## Elemental crystals: calculated shear modulus, elastic constant C12 and longitudinal speed of sound

We calculated the shear modulus, elastic constant C12 and longitudinal speed of sound of 8 elemental crystals at the EAM level with LAMMPS 22 Jul 2025. The values are listed in the table below.

```
crystal        shear modulus (GPa)  C12 (GPa)  longitudinal speed of sound (km/s)
Mo (bcc)                       124      167.1                               6.465
Ru (fcc)                       209      209.7                               7.181
Zr (fcc)                        28       81.9                               4.424
Au (P6_3/mmc)                   28      155.7                               3.254
Re (fcc)                       161      310.6                               5.301
Ta (bcc)                        68      158.1                               4.121
Co (fcc)                        60      157.4                               5.406
W (bcc)                        159      204.7                               5.193
```

The values of longitudinal speed of sound span the interval between 3.254 km/s, for Au, and 7.181 km/s, for Ru. In most cases, a crystal whose shear modulus is higher also has a longitudinal speed of sound that is higher. A comparison of Re and Mo runs against this tendency. Re has the higher shear modulus of the two (161 GPa against 124 GPa), while its longitudinal speed of sound (5.301 km/s) is lower than that of Mo (6.465 km/s). A comparison of W with Co gives a further counter-example. Despite its higher shear modulus (159 GPa, against 60 GPa for Co), W shows a longitudinal speed of sound of 5.193 km/s, which is lower than the value of 5.406 km/s obtained for Co.